**Results for crystals that contain aluminium: minimum optical phonon frequency, formation energy and elastic constant C33**

So far I have finished 10 crystals that contain aluminium. The table shows their minimum optical phonon frequency, formation energy and elastic constant C33, all calculated with MACE-MPA-0 in MACE.

```
crystal              min. optical phonon at Γ (cm⁻¹)  formation energy (eV/atom)  C33 (GPa)
MnAl9HgMo (P-6m2)                             −45.12                       −0.02         39
Al8Bi3Sb3P2 (P3m1)                             21.49                       −0.11         95
Al5BAs6 (P3m1)                                 40.54                       −0.28        160
Ta2Al3Co (R-3m)                                95.55                       −0.41        334
NbAlW3N5 (P3m1)                                25.90                       −0.51        713
YAlCo3Si (P6_3/mmc)                            30.99                       −0.55        242
Al6As3P2N (P31m)                               98.22                       −0.58        165
Al5CoNi4 (P4/m)                               125.90                       −0.65        228
Al3CoNiRu (P4mm)                              123.44                       −0.65        302
Hf4AlCdC2 (P-6m2)                              43.70                       −0.68        210
```

Among these results, MnAl9HgMo has the lowest minimum optical phonon frequency (−45.12 cm⁻¹) and Al5CoNi4 the highest minimum optical phonon frequency (125.90 cm⁻¹). On the whole, a lower minimum optical phonon frequency is mostly found in the crystals whose formation energy is higher. I note an exception in Al5BAs6 compared with NbAlW3N5: its formation energy is higher (−0.28 eV/atom versus −0.51 eV/atom), while its minimum optical phonon frequency is higher (40.54 cm⁻¹ versus 25.90 cm⁻¹). In the table of phonon frequencies, I list imaginary frequencies as negative numbers. A negative entry therefore means that the structure is not stable in this form.